For 18 crystals of two elements, density and bulk modulus were calculated with MACE-MPA-0 using MACE. The results are given below.

```
crystal     structure  density (g/cm³)  bulk modulus (GPa)
TaW6             C2/m             18.7               354.1
PtRu9           P-6m2             13.1               334.7
NbH2         fluorite              6.7               231.0
CoNi4            C2/m              8.9               216.0
Ni3Pt      Cu3Au type             12.6               212.7
SnO2           rutile              6.7               173.6
MoSb        CsCl type             10.0               170.1
TiO2             C2/m              3.6               167.0
VS             I4_1md              5.3               161.6
InPd5           P-62m             11.0               142.4
Al2Ru    antifluorite              5.1               124.2
InNi        CsCl type              9.2               117.8
Si5Ge3             Pm              3.5                79.6
SiGe7           P-43m              4.9                75.2
GaSb      zinc blende              5.3                49.1
GeO2           P3_221              4.0                41.2
NaSb           P4/mmm              4.5                35.1
SrI2         fluorite              4.3                24.5
```

Where the density is higher, the bulk modulus is usually higher too. GaSb and TiO2 do not follow this tendency. GaSb has the higher density (5.3 g/cm³ against 3.6 g/cm³), but its bulk modulus is lower (49.1 GPa against 167.0 GPa). TaW6 has the highest density, at 18.7 g/cm³. Si5Ge3 has the lowest, at 3.5 g/cm³.